For 11 crystals that contain yttrium, the minimum direct gaps given here come from HSE06+D3(BJ)-ATM calculations run in the unnamed code. The crystal structures were relaxed beforehand with PBEsol. The mean atomic mass needs no calculation of the crystal and is derived from the formula alone.

```
crystal    structure  mean atomic mass (u)  minimum direct gap (eV)
Y2O3            Pbcn                    45                    6.003
LuYO3           R-3c                    62                    4.925
YNbO4           P2_1                    41                    4.384
YAl3Ga2N6         Cm                    33                    3.927
YAl2Ga3N6       P3m1                    36                    3.239
Y2Al5GaN8     P4/mmm                    31                    3.105
Y2InN3         P-3m1                    56                    3.055
Y6AlInN8        C2/m                    49                    1.795
YSc4InN6          Pm                    39                    1.560
Y3Sc4GaN8       Pmmm                    39                    1.145
Y2Sc5GaN8     P4/mmm                    37                    1.133
```

The minimum direct gaps span 1.133 eV (Y2Sc5GaN8) to 6.003 eV (Y2O3). No clear link between mean atomic mass and minimum direct gap appears among these crystals. Averaged over the 3 crystals that contain oxygen, the minimum direct gap is 5.104 eV, compared with 2.370 eV for the rest.